## How crystals of space group Cm compare in effective hole mass, band gap and effective electron mass

The table below lists the effective hole mass, band gap and effective electron mass of 11 crystals of space group Cm, all calculated with PBE in VASP 6.6.1.

| crystal | hole mass (mₑ) | band gap (eV) | electron mass (mₑ) |
|---|---|---|---|
| AlGaIn4N6 | 0.154 | 0.353 | 0.06 |
| MgZnCd6Se5S3 | 0.309 | 0.837 | 0.10 |
| MgZn3Se4 | 0.322 | 1.389 | 0.11 |
| Zn3HgS4 | 0.358 | 1.090 | 0.13 |
| InBN2 | 0.351 | 0.786 | 0.18 |
| Al2GaB3As6 | 0.226 | 0.313 | 0.28 |
| HfCdO3 | 1.444 | 2.050 | 0.34 |
| Sc3AlInN5 | 0.609 | 0.935 | 0.46 |
| HfSi4C5 | 0.946 | 1.338 | 0.59 |
| Y3ScZrHfO10 | 1.771 | 4.415 | 0.61 |
| Sc3Al3Ga2N8 | 0.471 | 1.526 | 0.72 |

The effective electron mass generally follows the effective hole mass. Crystals with a larger effective hole mass mostly show a larger effective electron mass, even if not all of them do. The trend does not hold for HfCdO3 and Sc3Al3Ga2N8. With 1.444 mₑ against 0.471 mₑ, HfCdO3 is the one whose effective hole mass is larger, but its effective electron mass is smaller (0.34 mₑ against 0.72 mₑ). Of all the crystals here, Sc3Al3Ga2N8 has the largest effective electron mass (0.72 mₑ) and AlGaIn4N6 the smallest (0.06 mₑ). On average, the effective electron mass is 0.60 mₑ for the 3 crystals that contain scandium and 0.22 mₑ for the others.